The table lists the maximum zone-centre phonon frequency without LO shift, band gap and minimum optical phonon frequency of 6 crystals that contain hydrogen, calculated with optB88-vdW in CP2K.

```json
[
  {"crystal": "LiCuH2 (P4/mmm)", "max. phonon at Γ, no LO shift (cm⁻¹)": 942.53, "band gap (eV)": 0.0, "min. optical phonon at Γ (cm⁻¹)": -408},
  {"crystal": "LaH2 (fluorite)", "max. phonon at Γ, no LO shift (cm⁻¹)": 965.56, "band gap (eV)": 0.0, "min. optical phonon at Γ (cm⁻¹)": 791},
  {"crystal": "YH2 (fluorite)", "max. phonon at Γ, no LO shift (cm⁻¹)": 1130.97, "band gap (eV)": 0.0, "min. optical phonon at Γ (cm⁻¹)": 906},
  {"crystal": "CuH (wurtzite)", "max. phonon at Γ, no LO shift (cm⁻¹)": 1088.03, "band gap (eV)": 0.5, "min. optical phonon at Γ (cm⁻¹)": 99},
  {"crystal": "LiH (P6_3/mmc)", "max. phonon at Γ, no LO shift (cm⁻¹)": 1005.07, "band gap (eV)": 2.4, "min. optical phonon at Γ (cm⁻¹)": 347},
  {"crystal": "CsKHCl (P4mm)", "max. phonon at Γ, no LO shift (cm⁻¹)": 753.50, "band gap (eV)": 2.9, "min. optical phonon at Γ (cm⁻¹)": 33}
]
```

Where the minimum optical phonon frequency was higher, the maximum zone-centre phonon frequency without LO shift was usually higher too. LaH2 and CuH went against this tendency. LaH2 had the higher minimum optical phonon frequency (791 cm⁻¹ against 99 cm⁻¹), yet its maximum zone-centre phonon frequency without LO shift (965.56 cm⁻¹) was lower than that of CuH (1088.03 cm⁻¹). A negative frequency in the table marked an imaginary phonon mode and meant that the structure, as computed, was not stable.